**Table of refractive index, static permittivity and band gap for crystals that contain rubidium**

For 13 crystals that contain rubidium, refractive index, static permittivity and band gap were computed using PBEsol in VASP, and the results are collected below.

| crystal | long-wavelength refractive index | static relative permittivity | band gap (eV) |
|---|---|---|---|
| RbKAl2F8 (Cmmm) | 1.43 | 8.37 | 7.0 |
| RbCl (CsCl type) | 1.66 | 7.66 | 4.9 |
| CsRb3Cl4 (Pm-3m) | 1.56 | 5.91 | 4.7 |
| Rb2MoO4 (spinel) | 1.70 | 6.96 | 4.5 |
| RbBr (P6_3/mmc) | 1.48 | 3.96 | 4.1 |
| CsRbSnCl6 (F-43m) | 1.72 | 7.29 | 2.5 |
| RbLiO (Pnma) | 1.80 | 11.44 | 2.4 |
| Rb2AgI3 (P-3m1) | 1.97 | 9.30 | 2.3 |
| Rb2Se (antifluorite) | 1.85 | 6.16 | 1.8 |
| Rb2PtCl6 (Fm-3m) | 1.83 | 6.36 | 1.8 |
| RbNaLi2O2 (Pmn2_1) | 1.77 | 8.45 | 1.6 |
| Rb2InAgF6 (Fm-3m) | 1.61 | 17.31 | 1.5 |
| RbYTe2 (R-3m) | 2.61 | 13.02 | 1.2 |

Crystals with a higher refractive index mostly have a smaller band gap, though not in every case. Not every pair fits. RbLiO has 1.80 for the refractive index and Rb2InAgF6 has 1.61, but the band gap of RbLiO (2.4 eV) is larger than that of Rb2InAgF6 (1.5 eV). Compare RbCl with RbBr as well. The refractive index of RbCl is higher (1.66 vs 1.48), while the band gap of RbCl is larger (4.9 eV vs 4.1 eV). The refractive index ranges from 1.43 for RbKAl2F8 to 2.61 for RbYTe2.

Usually PBEsol gives band gaps below the measured ones. Caution: being calculated does not mean a crystal can be made. Some in this list exist only on paper.